The table lists the Poisson's ratio and Young's modulus of 8 crystals of space group R-3m, calculated with r2SCAN+D3(BJ) in the unnamed code. Unlike the other columns, the mean atomic mass needs no calculation beyond the formula.

\begin{tabular}{lrrr}
\hline
crystal & Poisson's ratio & Young's modulus (GPa) & mean atomic mass (u) \\
\hline
ScZn2Ga3O8 & 0.312 & 213.67 & 36.6 \\
Bi2Sb2S3 & 0.255 & 52.08 & 108.2 \\
As2Te3 & 0.225 & 57.33 & 106.5 \\
ScInN2 & 0.252 & 304.73 & 46.9 \\
GaInN2 & 0.279 & 285.39 & 53.1 \\
Bi2Se2S & 0.245 & 51.98 & 121.6 \\
Sc3Zn2GaO8 & 0.305 & 203.78 & 33.1 \\
Sb2Se2S & 0.240 & 55.39 & 86.7 \\
\hline
\end{tabular}

The highest Poisson's ratio in the table belongs to ScZn2Ga3O8 (0.312), the lowest to As2Te3 (0.225). The tendency is clear but not strict: a higher mean atomic mass usually means a lower Poisson's ratio.

The tendency fails for Bi2Sb2S3 and Sb2Se2S. Although Bi2Sb2S3 has the higher mean atomic mass (108.2 u against 86.7 u), its Poisson's ratio is higher (0.255 against 0.240). Mean Poisson's ratio: 0.299 for the 3 crystals that contain gallium, 0.243 for the rest.